Change in volume per atom and density of states near the Fermi level of point defects in crystals that contain molybdenum

The table below lists the change in volume per atom and density of states near the Fermi level of 15 point defects in crystals that contain molybdenum. I calculated all values with PBEsol in VASP.

```
crystal    crystal structure                      defect  change in volume (%)  DOS within 0.4 eV of the Fermi level (states/eV per atom)
TaCo2Mo                 Cmmm                    6.25% Pd                   1.1                                                        0.9
Mn3Pt2Mo3              P-6m2                      25% Ga                   0.2                                                        0.9
TiMoC                  I-4m2                       25% N                  -1.2                                                        0.7
ZrMo2            cubic Laves  Hf-doped, cell of 24 atoms                  -0.2                                                        0.6
MoSiC2                  P3m1                     16.7% P                   7.2                                                        0.5
Ni2MoSi3                 R3m  Ga-doped, cell of 24 atoms                   0.8                                                        0.5
MoB2                  P6/mmm   O-doped, cell of 24 atoms                   1.8                                                        0.4
MoN                   P6_3mc                    12.5% Se                   8.7                                                        0.4
MoAs2                   C2/m                      25% Ta                   1.8                                                        0.4
WMoN2               P6_3/mmc  Sb-doped, cell of 32 atoms                   2.3                                                        0.4
WMo3N4                 P-6m2   B-doped, cell of 32 atoms                   0.6                                                        0.4
Ta2Mo2CN3               P3m1                       25% W                   0.1                                                        0.3
TaMoN                 P4/nmm   C-doped, cell of 24 atoms                   0.4                                                        0.3
Ta2WMoSi8               Cmm2                      25% Nb                   0.0                                                        0.2
W3MoSi8                 Cmmm  Ta-doped, cell of 36 atoms                   0.6                                                        0.2
```

Of all entries, MoN with 12.5% Se has the largest change in volume per atom, at 8.7 %, and TiMoC with 25% N the smallest, at -1.2 %. Density of states near the Fermi level does not follow change in volume per atom here in any way I can make out.